Below are the mean nearest-neighbour distance and band gap of 9 crystals that contain sulfur, as calculated using HSE12s in the unnamed plane-wave code. The mean atomic mass is not a calculated result: it follows directly from the chemical formula.

| crystal | structure | mean atomic mass (u) | mean nearest-neighbour distance (Å) | band gap (eV) |
|---|---|---|---|---|
| VGeS4 | I4_1md | 42 | 2.260 | 0.00 |
| GaCuS2 | I-42d | 49 | 2.299 | 2.47 |
| Cu2ZnSnS4 | I-4 | 55 | 2.354 | 1.74 |
| AlGaW2S8 | Cm | 60 | 2.309 | 0.54 |
| YAgS2 | P-42_1m | 65 | 2.637 | 2.29 |
| Cu3AsSe3S | R3m | 67 | 2.314 | 0.00 |
| InS | rock salt | 73 | 2.811 | 0.00 |
| In2SeS | P4/nmm | 85 | 2.778 | 0.00 |
| In2SeS | P4/mmm | 85 | 2.867 | 0.00 |

The data suggest that the mean nearest-neighbour distance is generally larger for crystals with a higher mean atomic mass. This does not hold for every pair. AlGaW2S8 has the higher mean atomic mass (60 u against 55 u for Cu2ZnSnS4), yet its mean nearest-neighbour distance is smaller: 2.309 Å against 2.354 Å. The largest mean nearest-neighbour distance belongs to In2SeS (P4/mmm) (2.867 Å) and the smallest to VGeS4 (2.260 Å).